Crystals that contain silver: band gap, volume per atom, effective hole mass and effective electron mass

For 10 crystals that contain silver we list here the band gap, volume per atom, effective hole mass and effective electron mass, which were obtained from calculations with r2SCAN+D3(BJ)-ATM, carried out in the unnamed code.

| crystal | structure | band gap (eV) | volume per atom (Å³) | hole mass (mₑ) | electron mass (mₑ) |
|---|---|---|---|---|---|
| AlGaAg2S4 | I-4 | 2.083 | 21.1 | 0.76 | 0.22 |
| Ag8S3O | F-43m | 1.451 | 23.7 | 0.59 | 0.39 |
| Cd2AgCCl | Imma | 1.446 | 18.3 | 1.12 | 0.25 |
| TaCuAg2Te4 | P-42m | 1.317 | 30.0 | 0.57 | 1.01 |
| LiAg3O2 | R-3m | 1.176 | 16.0 | 0.58 | 2.48 |
| MgAg2GeSe4 | I-4 | 1.022 | 25.5 | 0.38 | 0.14 |
| ZnAg2SnS4 | Pmn2_1 | 0.835 | 22.7 | 0.44 | 0.16 |
| In2Ag2SeS3 | C2 | 0.739 | 25.1 | 0.31 | 0.12 |
| Ag8SO3 | F-43m | 0.649 | 19.6 | 0.54 | 0.44 |
| LaAgSeO | P3m1 | 0.298 | 23.4 | 0.26 | 0.18 |

Comparing the effective hole mass with the band gap, one finds that the two mostly rise together, a larger effective hole mass going with a larger band gap in most of the table. The tendency does not hold everywhere. Compared with MgAg2GeSe4, Ag8SO3 has the larger effective hole mass (0.54 mₑ against 0.38 mₑ) but a band gap that is smaller, 0.649 eV against 1.022 eV.